Below you will find density, band gap and isotopically pure lattice thermal conductivity at 300 K of 8 crystals that contain antimony. The numbers come from PBEsol calculations run in the unnamed plane-wave code.

```
crystal             density (g/cm³)  band gap (eV)  lattice thermal conductivity at 300 K, single isotopes (W/(m K))
Al6SbAs3P2 (P3m1)             3.437           0.43                                                                24
Al5GaSb6 (P3m1)               4.451           0.66                                                                32
Al3GaSb4 (R3m)                4.560           0.58                                                                31
InAlSb2 (Pmn2_1)              5.049           0.45                                                                 9
In6SbAs4P (P3m1)              5.497           0.00                                                                10
Ga5Sb3As2 (Imm2)              5.499           0.00                                                                17
In4SbAs3 (Amm2)               5.615           0.00                                                                11
InSb (zinc blende)            5.671           0.00                                                                14
```

In most cases a higher density goes along with a smaller band gap. Al3GaSb4 and Al6SbAs3P2 are a case where it does not hold. Al3GaSb4 has 4.560 g/cm³ for density and Al6SbAs3P2 has 3.437 g/cm³, yet the band gap of Al3GaSb4 is larger, at 0.58 eV against 0.43 eV. For band gap, the mean is 0.53 eV across the 4 crystals that contain aluminium and 0.00 eV across the others.